Computed minimum direct gap and ionisation energy for a set of sheets that contain antimony

For 17 sheets that contain antimony, we report the minimum direct gap and ionisation energy as obtained from calculations with HSE06, run in VASP. The geometries come from an earlier relaxation with PBEsol and were kept as they were for the present calculations.

| crystal | minimum direct gap (eV) | ionisation energy (eV) |
|---|---|---|
| SbBrO | 3.8 | 7.3 |
| SbCl3 | 3.7 | 7.7 |
| BiSbBr6 | 3.4 | 7.3 |
| BiSbI6 | 3.1 | 6.7 |
| AgSbBr4 | 2.4 | 6.8 |
| CdSnSb2S6 | 2.0 | 6.1 |
| BaSb2Te4 | 1.7 | 5.6 |
| Sb2PICl2 | 1.7 | 5.4 |
| BiSb3S6 | 1.5 | 6.2 |
| AlBSb2 | 1.5 | 5.2 |
| Bi2Sb2Te5S | 1.4 | 5.3 |
| BiSb3Se6 | 1.3 | 5.8 |
| BiSb3Te6 | 1.3 | 5.3 |
| Bi4Sb2Se9 | 1.2 | 5.9 |
| ZnBiSbTe4 | 1.2 | 5.0 |
| SnBiSbTe4 | 1.0 | 5.1 |
| ScSnSbTe4 | 0.7 | 5.2 |

The ionisation energy is highest for SbCl3, with 7.7 eV, and lowest for ZnBiSbTe4, with 5.0 eV. As a rule, though not without exceptions, the crystals whose minimum direct gap is larger are also those whose ionisation energy is higher.

One departure from this trend is AlBSb2: its minimum direct gap of 1.5 eV is larger than that of Bi4Sb2Se9 (1.2 eV), yet its ionisation energy, 5.2 eV, is lower than the 5.9 eV of Bi4Sb2Se9. The crystals ZnBiSbTe4 and ScSnSbTe4 likewise depart from the tendency. Although ZnBiSbTe4 has the larger minimum direct gap of the two, 1.2 eV against 0.7 eV for ScSnSbTe4, it shows the lower ionisation energy, 5.0 eV against 5.2 eV. Averaged over the 3 crystals that contain bromine, the ionisation energy is 7.1 eV. For the remaining crystals the mean is 5.8 eV.